Calculated density and volume per atom of crystals of three elements

For 9 crystals of three elements, the density and volume per atom were calculated in UPET 0.3.1 at the PET-MAD-S 1.6 level and are listed in the table. Unlike the other columns, the mean atomic mass needs no calculation and follows from the formula.

| crystal | structure | mean atomic mass (u) | density (g/cm³) | volume per atom (Å³) |
|---|---|---|---|---|
| AlTlBi2 | P4/mmm | 162 | 9.466 | 28.476 |
| Cu2AgSn | Pmmn | 88 | 9.355 | 15.694 |
| Mo2AsP | Pmc2_1 | 74 | 7.996 | 15.461 |
| TiNb2N3 | Immm | 46 | 7.391 | 10.324 |
| ZrHfO4 | Cmmm | 56 | 7.274 | 12.696 |
| SnPbSe2 | R3m | 121 | 6.708 | 29.945 |
| Al3GeB5 | Amm2 | 23 | 3.849 | 9.953 |
| Mg4Te3Se | P-4m2 | 70 | 3.655 | 31.748 |
| Si6GeSn | P3m1 | 45 | 3.376 | 22.122 |

Across the table the density ranges from 3.376 g/cm³ for Si6GeSn to 9.466 g/cm³ for AlTlBi2. Sorting by mean atomic mass roughly sorts by density too: a higher mean atomic mass mostly goes with a higher density.

An exception appears with SnPbSe2, whose mean atomic mass of 121 u exceeds that of Mo2AsP (74 u). Its density, 6.708 g/cm³, is nevertheless lower than that of Mo2AsP, 7.996 g/cm³. SnPbSe2 has the heavier atoms but still the lower density. The reason is its volume per atom of 29.945 Å³, against 15.461 Å³ for Mo2AsP. Density is mass over volume, and here the volume difference dominates.